## Calculated values for films that contain silicon: surface energy relative to the bulk and H2 and minimum direct gap

Here we turn to 8 films that contain silicon. Their surface energy relative to the bulk and H2 and minimum direct gap, as listed in the table, come from calculations with LDA performed in CP2K.

```json
[
  {"crystal": "SiGe4(100)", "crystal structure": "C2/m", "film": "17.1 Å, H-capped", "surface energy against bulk and H2 (J/m²)": 0.181, "minimum direct gap (eV)": 0.95},
  {"crystal": "Si3Ge(100)", "crystal structure": "Fmm2", "film": "7.8 Å, H-capped", "surface energy against bulk and H2 (J/m²)": 0.064, "minimum direct gap (eV)": 1.37},
  {"crystal": "Si2Ge3Sn(010)", "crystal structure": "Imm2", "film": "12.0 Å, H-capped", "surface energy against bulk and H2 (J/m²)": 0.087, "minimum direct gap (eV)": 0.63},
  {"crystal": "SiGe(100)", "crystal structure": "Iba2", "film": "6.8 Å, H-capped", "surface energy against bulk and H2 (J/m²)": 0.018, "minimum direct gap (eV)": 0.98},
  {"crystal": "SiC(10-10)", "crystal structure": "wurtzite", "film": "8.0 Å, H-capped", "surface energy against bulk and H2 (J/m²)": -0.275, "minimum direct gap (eV)": 3.22},
  {"crystal": "Si3Sn(100)", "crystal structure": "Pmma", "film": "8.0 Å, H-capped", "surface energy against bulk and H2 (J/m²)": -0.041, "minimum direct gap (eV)": 0.71},
  {"crystal": "SiGe2Sn(110)", "crystal structure": "I-42d", "film": "6.3 Å, H-capped", "surface energy against bulk and H2 (J/m²)": 0.162, "minimum direct gap (eV)": 1.48},
  {"crystal": "SiGe5(100)", "crystal structure": "I-4m2", "film": "8.0 Å, H-capped", "surface energy against bulk and H2 (J/m²)": 0.145, "minimum direct gap (eV)": 1.18}
]
```

Within this set, SiGe4(100) shows the highest surface energy relative to the bulk and H2 and SiC(10-10) the lowest. No clear relation between minimum direct gap and surface energy relative to the bulk and H2 emerges from this table.